# Change in volume per atom and substitution energy in a set of point defects in crystals that contain tin

We calculated the change in volume per atom and substitution energy of 18 point defects in crystals that contain tin with SevenNet-l3i5, using SevenNet 0.13.0. The table shows the results.

```
crystal     crystal structure                      defect  change in volume (%)  substitution energy (eV)
Zn3Al2SnO8                 Cm  Pb-doped, cell of 28 atoms                  6.96                      6.64
Si3Sn3N8                  P-6  Bi-doped, cell of 28 atoms                  5.15                      5.27
GeSn3O8                  Immm  Cl-doped, cell of 24 atoms                  7.72                      2.99
MgZnSn2O6                  R3  Cu-doped, cell of 40 atoms                 -0.04                      2.27
Sr2TiSnO6                I4/m  Sb-doped, cell of 40 atoms                  0.26                      1.37
PtSn2                fluorite  Au-doped, cell of 24 atoms                  1.40                      1.02
Si4SnC5                  P3m1  As-doped, cell of 40 atoms                  2.97                      1.02
SnPbTeS                   R3m  Bi-doped, cell of 28 atoms                  0.06                      0.98
NbSnS2               P6_3/mmc  Mn-doped, cell of 32 atoms                 -1.98                      0.93
Si2GeSn                  P3m1  Bi-doped, cell of 36 atoms                  0.95                      0.67
Si2Ge3Sn                 P3m1  Sb-doped, cell of 24 atoms                  1.81                      0.49
Si3Ge4Sn                P-43m  Sb-doped, cell of 32 atoms                  0.17                      0.48
SiGeSn2                  P3m1  In-doped, cell of 32 atoms                  0.10                      0.33
CoSn2                  I4/mcm  Sb-doped, cell of 24 atoms                  0.20                      0.24
Ni2AuSn                P4/mmm  Cd-doped, cell of 32 atoms                 -0.11                      0.18
Ge3Sn                  Pmn2_1  Al-doped, cell of 32 atoms                 -1.32                     -0.04
SiGe2Sn3N8               Imm2  Ga-doped, cell of 28 atoms                 -0.21                     -0.43
AuSn                NiAs type  Pt-doped, cell of 32 atoms                 -0.88                     -0.80
```

The substitution energy and the change in volume per atom tend to rise together: a higher substitution energy usually goes with a larger change in volume per atom. Cu-doped MgZnSn2O6 goes against this tendency: its substitution energy is higher than that of Sb-doped Si2Ge3Sn (2.27 eV against 0.49 eV), yet its change in volume per atom is smaller (-0.04 % against 1.81 %). The tendency also fails for Mn-doped NbSnS2 and Sb-doped CoSn2. Although Mn-doped NbSnS2 has the higher substitution energy, 0.93 eV against 0.24 eV for Sb-doped CoSn2, its change in volume per atom of -1.98 % is smaller than that of Sb-doped CoSn2, which is 0.20 %. Taking the 4 crystals that contain oxygen separately, their mean substitution energy is 3.32 eV, compared with 0.74 eV for the remaining crystals. All defects are neutral. Their energies refer to atoms exchanged with the pure elements.